We run PBE calculations in VASP on 9 crystals that contain nickel and collect their density of states near the Fermi level, density and mean nearest-neighbour distance in the table below. One column is not a calculated result: the mean atomic mass, which we read off the formula.

```
crystal,DOS within 0.2 eV of the Fermi level (states/eV per atom),mean atomic mass (u),density (g/cm³),mean nearest-neighbour distance (Å)
Ti2NiS4 (C2/m),0.35,40.38,4.16,2.3819
InNi2Sb (Pmn2_1),0.36,88.49,8.56,2.5641
Ni6SiGe2 (P-6),0.43,58.39,8.22,2.3696
FeCoNi2 (Cmmm),0.80,58.04,8.68,2.4794
MnNiPdPt (Pmmm),0.90,103.78,12.40,2.6750
FeNi2Pt (P-6m2),1.06,92.08,12.11,2.5222
FeNi6 (C2/m),1.28,58.29,8.80,2.4873
Co3Ni3Ru2 (P4mm),1.55,69.38,9.85,2.5319
Ni3Pt (Fm-3m),1.66,92.79,12.53,2.5187
```

If we scan the density of states near the Fermi level column, Ni3Pt comes out on top and Ti2NiS4 ends up at the bottom. The table shows a clear tendency. Crystals whose density is higher mostly have a density of states near the Fermi level that is higher too.

One exception shows up with MnNiPdPt and FeNi6: MnNiPdPt has the higher density (12.40 g/cm³ against 8.80 g/cm³), and still its density of states near the Fermi level is lower, 0.90 states/eV per atom against 1.28 states/eV per atom. For MnNiPdPt we find a density of 12.40 g/cm³ and a density of states near the Fermi level of 0.90 states/eV per atom. For Ni3Pt the density is about the same, 12.53 g/cm³, but the density of states near the Fermi level is clearly different, 1.66 states/eV per atom.